### Computed mean nearest-neighbour distance, formation energy and minimum direct gap of crystals of three elements

For 12 crystals of three elements, mean nearest-neighbour distance, formation energy and minimum direct gap were calculated with r2SCAN in the unnamed code. The table sums up what came out.

```
crystal            mean nearest-neighbour distance (Å)  formation energy (eV/atom)  minimum direct gap (eV)
Ga2SbAs (P-4m2)                                   2.53                       -0.31                     0.26
HgZnTe2 (P3m1)                                    2.70                       -0.35                     0.39
Be4Se3S5 (P1)                                     2.14                       -0.48                     1.11
Ga5As3P2 (R3m)                                    2.40                       -0.48                     1.35
YGa2N3 (P3m1)                                     1.99                       -0.80                     1.79
AlAuS2 (P6_3/mmc)                                 2.33                       -0.88                     2.22
Mg3TeSe2 (P3m1)                                   2.61                       -1.31                     2.27
Ge4Se7S (C2)                                      2.34                       -0.32                     2.32
MgZnO2 (Pmn2_1)                                   1.94                       -2.22                     2.39
MgMoO4 (I4_1/a)                                   1.85                       -2.42                     2.79
ZrCdO3 (R3c)                                      2.09                       -2.71                     3.21
LiInO2 (I4_1/amd)                                 2.17                       -1.95                     3.22
```

Sorting by formation energy mostly sorts by mean nearest-neighbour distance as well: crystals with a higher formation energy generally show a larger mean nearest-neighbour distance. Compare Be4Se3S5 with Mg3TeSe2: Be4Se3S5 has the higher formation energy, -0.48 eV/atom against -1.31 eV/atom, and still its mean nearest-neighbour distance is smaller, 2.14 Å against 2.61 Å. The largest mean nearest-neighbour distance in the table belongs to HgZnTe2, at 2.70 Å, and the smallest to MgMoO4, at 1.85 Å.